Comparing ionisation energy and band gap among films with (010) faces that contain nitrogen

The table below lists the ionisation energy and band gap of 6 films with (010) faces that contain nitrogen. All values were calculated with PW91 in Quantum ESPRESSO. Before these calculations were made, the structures were relaxed with PBEsol.

```
crystal             crystal structure                    film  ionisation energy (eV)  band gap (eV)
AlBN2(010)                     Pmc2_1                  20.1 Å                    5.26          2.045
Zr3Si3H2N6F4(010)                   –   7 Å, H at the surface                    5.61          2.501
Zr3Si3Br2N6F4(010)                  –  7 Å, Br at the surface                    5.83          2.803
Zr3Si3N6Cl2F4(010)                  –  7 Å, Cl at the surface                    5.93          2.778
ZrSiN2F2(010)                       –   7 Å, F at the surface                    5.97          2.746
RbC2N3(010)                      Pbcm                   9.8 Å                    6.23          4.467
```

The table suggests a connection between band gap and ionisation energy. Crystals with a larger band gap usually show a higher ionisation energy as well. Not every crystal fits this picture. For Zr3Si3Br2N6F4(010) the band gap is 2.803 eV, which is larger than the 2.746 eV of ZrSiN2F2(010), but for ZrSiN2F2(010) the ionisation energy is 5.97 eV, and that of Zr3Si3Br2N6F4(010), 5.83 eV, is lower. The ionisation energy ranges from 5.26 eV for AlBN2(010) to 6.23 eV for RbC2N3(010).